### Table of entropy at 298 K, Grüneisen parameter and longitudinal speed of sound for crystals that contain silicon

In this exercise we work with 12 crystals that contain silicon, whose entropy at 298 K, Grüneisen parameter and longitudinal speed of sound were computed at the r2SCAN level in VASP.

| crystal | structure | entropy at 298 K (J/(K·mol of atoms)) | Grüneisen parameter at 300 K | longitudinal speed of sound (km/s) |
|---|---|---|---|---|
| Si3Ge | Fmm2 | 22 | 0.486 | 7.1 |
| SiGe | P-3m1 | 25 | 0.623 | 6.6 |
| SiGe | P-6m2 | 25 | 0.629 | 6.5 |
| Si2GeSnO8 | Cmmm | 12 | 1.200 | 9.2 |
| CrSi2 | P6_222 | 17 | 1.669 | 9.4 |
| ZrNiSi | Pnma | 26 | 1.688 | 6.9 |
| NiSi2 | fluorite | 21 | 1.732 | 7.0 |
| NiIrSi4 | P4/mmm | 23 | 1.734 | 6.0 |
| Ni2SiGe3 | Pn-3m | 30 | 1.844 | 5.3 |
| WSi2 | P6_222 | 22 | 1.856 | 6.8 |
| Co3NiSi4 | R3 | 21 | 1.889 | 7.7 |
| ZrPtSi | Pnma | 29 | 2.018 | 5.7 |

If the rows are compared pairwise, the one with the higher longitudinal speed of sound usually has the lower entropy at 298 K. Compare ZrNiSi with NiIrSi4. With 6.9 km/s against 6.0 km/s, ZrNiSi has the higher longitudinal speed of sound, and still its entropy at 298 K is higher: 26 J/(K·mol of atoms) against 23 J/(K·mol of atoms).